## Table of mean nearest-neighbour distance, effective electron mass and effective hole mass for crystals that contain tin

This entry collects mean nearest-neighbour distance, effective electron mass and effective hole mass for 18 crystals that contain tin. The values come from HSE06 calculations carried out in VASP. Mean atomic masses are taken from the chemical formula rather than from the calculations.

| crystal | structure | mean atomic mass (u) | mean nearest-neighbour distance (Å) | electron mass (mₑ) | hole mass (mₑ) |
|---|---|---|---|---|---|
| SiGeSn2O8 | I-4m2 | 38.8 | 1.7484 | 0.259 | 3.034 |
| ZrSn3O8 | Immm | 47.9 | 2.0649 | 0.295 | 1.571 |
| Zr3SnO8 | Immm | 43.4 | 2.0787 | 0.637 | 1.790 |
| Zn4Si3SnP8 | C2 | 44.5 | 2.2942 | 0.375 | 0.337 |
| Cd2SiSnP4 | I-4 | 61.9 | 2.3674 | 0.144 | 0.332 |
| CdCu2SnS4 | I-42m | 60.8 | 2.3794 | 0.156 | 0.381 |
| Cu2HgSnSeS3 | Cm | 77.7 | 2.3878 | 0.104 | 0.272 |
| Be2SiSnSb3As | P1 | 75.6 | 2.3951 | 0.257 | 0.170 |
| Cu2HgSnSe2S2 | Fmm2 | 83.6 | 2.4106 | 0.091 | 0.852 |
| ZnSnP2 | I-42d | 61.5 | 2.4266 | 0.108 | 0.200 |
| SnSeS | Pc | 76.6 | 2.4480 | 0.343 | 0.755 |
| SnSeS | I2_12_12_1 | 76.6 | 2.4502 | 0.337 | 0.666 |
| ZnSnAs2 | I-42d | 83.5 | 2.5163 | 0.041 | 0.099 |
| Cd2SnPbP4 | I-4 | 84.3 | 2.5452 | 0.052 | 0.129 |
| MgSnAsP | I2_12_12_1 | 62.2 | 2.5515 | 0.125 | 0.283 |
| SnS2 | Fd-3m | 60.9 | 2.5648 | 0.420 | 0.833 |
| MgSnSbP | I2_12_12_1 | 73.9 | 2.6207 | 0.125 | 0.211 |
| ZnCdSn2Sb4 | I-4 | 112.8 | 2.7274 | 0.019 | 0.051 |

On the whole, the effective hole mass tends to be larger where the effective electron mass is larger. Compare Be2SiSnSb3As and Cu2HgSnSe2S2: the effective electron mass is larger for Be2SiSnSb3As (0.257 mₑ as opposed to 0.091 mₑ), yet the effective hole mass of Be2SiSnSb3As is smaller, at 0.170 mₑ against 0.852 mₑ.

Comparing Zn4Si3SnP8 with SiGeSn2O8 gives a further exception. Although the effective electron mass is larger for Zn4Si3SnP8 (0.375 mₑ) than for SiGeSn2O8 (0.259 mₑ), the effective hole mass of Zn4Si3SnP8 (0.337 mₑ) is smaller than that of SiGeSn2O8 (3.034 mₑ). The effective hole mass is largest for SiGeSn2O8, at 3.034 mₑ, and smallest for ZnCdSn2Sb4, at 0.051 mₑ. A similar effective electron mass does not guarantee a similar effective hole mass: SiGeSn2O8 and Be2SiSnSb3As have an effective electron mass of 0.259 mₑ and 0.257 mₑ, but an effective hole mass of 3.034 mₑ and 0.170 mₑ.